**The electron affinity, band gap and ionisation energy of films that contain aluminium**

Below, 16 films that contain aluminium are compared by their electron affinity, band gap and ionisation energy, each calculated with revPBE as implemented in SIESTA 5.4.2. The geometries were taken from an earlier relaxation carried out with PBE.

\begin{tabular}{lrrrrr}
\hline
crystal & crystal structure & film & electron affinity (eV) & band gap (eV) & ionisation energy (eV) \\
\hline
NbAlO4(100) & C2/m & 5.8 Å & 3.8 & 3.486 & 7.32 \\
Al2O3(0001) & R-3c & 6.6 Å & 1.8 & 5.034 & 6.87 \\
AlGaO3(100) & C2/m & 5.2 Å & 4.3 & 2.278 & 6.60 \\
LiAlO2(11-20) & R-3m & 5.7 Å & 2.2 & 3.631 & 5.86 \\
Al4GaAs2P3(100) & Imm2 & 4.0 Å & 3.4 & 2.181 & 5.62 \\
ScAlMgO4(11-20) & R3m & 8.2 Å & 1.6 & 3.833 & 5.39 \\
Al2Ga3P5(11-20) & R3m & 7.8 Å & 3.9 & 1.388 & 5.32 \\
Al2GaAs3(100) & I-4m2 & 6.1 Å & 4.7 & 0.365 & 5.06 \\
Al4SbAsP2(11-20) & R3m & 10.1 Å & 4.3 & 0.465 & 4.74 \\
Al4InSb5(11-20) & R3m & 6.7 Å & 4.5 & 0.152 & 4.63 \\
AlGa2Sb2As(11-20) & P3m1 & 8.6 Å & 3.6 & 0.942 & 4.58 \\
AlGaIn2Sb4(11-20) & R3m & 11.4 Å & 3.7 & 0.691 & 4.41 \\
Al3GaPN3(11-20) & P3m1 & 8.3 Å & 3.6 & 0.750 & 4.39 \\
CaAl2SiPb(11-20) & P3m1 & 8.7 Å & 3.1 & 0.232 & 3.34 \\
BaAl2Si2(010) & Pnma & 4.3 Å & 2.7 & 0.491 & 3.16 \\
Sc2AlN3(001) & Immm & 13.9 Å & 2.1 & 0.722 & 2.83 \\
\hline
\end{tabular}

The band gap spans from 0.152 eV for Al4InSb5(11-20) up to 5.034 eV for Al2O3(0001). There is a general trend for the band gap to be larger where the ionisation energy is higher. Al4InSb5(11-20) does not fit this tendency: its ionisation energy is higher than that of Sc2AlN3(001) (4.63 eV against 2.83 eV), yet its band gap is smaller (0.152 eV against 0.722 eV). The tendency fails for Al2GaAs3(100) and Al3GaPN3(11-20) too. Here Al2GaAs3(100) is the one with the higher ionisation energy, 5.06 eV as opposed to 4.39 eV, while its band gap is smaller than that of Al3GaPN3(11-20) (0.365 eV and 0.750 eV). A close match in ionisation energy does not guarantee a similar band gap. For ScAlMgO4(11-20) and Al2Ga3P5(11-20), the ionisation energy is 5.39 eV and 5.32 eV, while the band gap is 3.833 eV and 1.388 eV. Taken as a group, the 5 crystals that contain oxygen show a mean band gap of 3.652 eV. For the remaining crystals the mean is 0.762 eV.